**Data on degree of spin polarisation near the Fermi level, net spin moment per atom and density of states near the Fermi level for crystals that contain nickel**

Calculations with LDA (VWN) in FLEUR supplied the degree of spin polarisation near the Fermi level, net spin moment per atom and density of states near the Fermi level shown here for 7 crystals that contain nickel. All crystal structures had been relaxed with PBE before these calculations.

| crystal | structure | degree of spin polarisation (%) | net moment per atom (μB) | DOS within 0.2 eV of the Fermi level (states/eV per atom) |
|---|---|---|---|---|
| Fe2Ni | I4/mmm | 21.98 | 1.83 | 0.856 |
| Fe2CoNi | R3m | 48.26 | 1.79 | 1.346 |
| GdNiRuSi2 | I-4m2 | 1.19 | 1.41 | 0.544 |
| MnNi2Sn | Heusler | 27.40 | 0.99 | 0.693 |
| Ni5Pd | P-6m2 | 81.40 | 0.59 | 2.096 |
| Ni2Pt | I4/mmm | 65.80 | 0.53 | 1.739 |
| LuNi5 | P6/mmm | 19.75 | 0.22 | 1.152 |

Values of density of states near the Fermi level range from 0.544 states/eV per atom for GdNiRuSi2 up to 2.096 states/eV per atom for Ni5Pd. Crystals with a higher degree of spin polarisation near the Fermi level mostly have a higher density of states near the Fermi level as well, though not without exceptions. Consider MnNi2Sn and LuNi5. Although the degree of spin polarisation near the Fermi level of MnNi2Sn is higher (27.40 % against 19.75 %), its density of states near the Fermi level is lower: 0.693 states/eV per atom against 1.152 states/eV per atom.